### Minimum direct gap, mean nearest-neighbour distance and formation energy for a set of crystals that contain lead

This table holds calculated values of the minimum direct gap, mean nearest-neighbour distance and formation energy for 7 crystals that contain lead. All calculations used PBEsol and were run in VASP.

| crystal | structure | minimum direct gap (eV) | mean nearest-neighbour distance (Å) | formation energy (eV/atom) |
|---|---|---|---|---|
| SrTi3Pb2O9 | Amm2 | 2.31 | 2.010 | -2.7022 |
| HfTiPb2O6 | I4mm | 2.59 | 2.059 | -2.5278 |
| Sr4SnPbO8 | C2/m | 2.15 | 2.171 | -2.3061 |
| Hg3Pb2SeS4 | Imm2 | 0.53 | 2.648 | -0.2033 |
| GePb4TeSe4 | R3m | 0.25 | 2.969 | -0.4384 |
| Pb5Se4S | Immm | 0.17 | 3.013 | -0.5389 |
| CsLiPb2Br6 | P4/mmm | 1.50 | 3.148 | -1.1683 |

As a rule, the mean nearest-neighbour distance tends to be smaller where the minimum direct gap is larger. An example that does not fit is CsLiPb2Br6, whose minimum direct gap (1.50 eV) is larger than that of GePb4TeSe4 (0.25 eV), although its mean nearest-neighbour distance (3.148 Å) is larger than that of GePb4TeSe4 (2.969 Å). CsLiPb2Br6 has the largest mean nearest-neighbour distance in the table, 3.148 Å, and SrTi3Pb2O9 the smallest, 2.010 Å.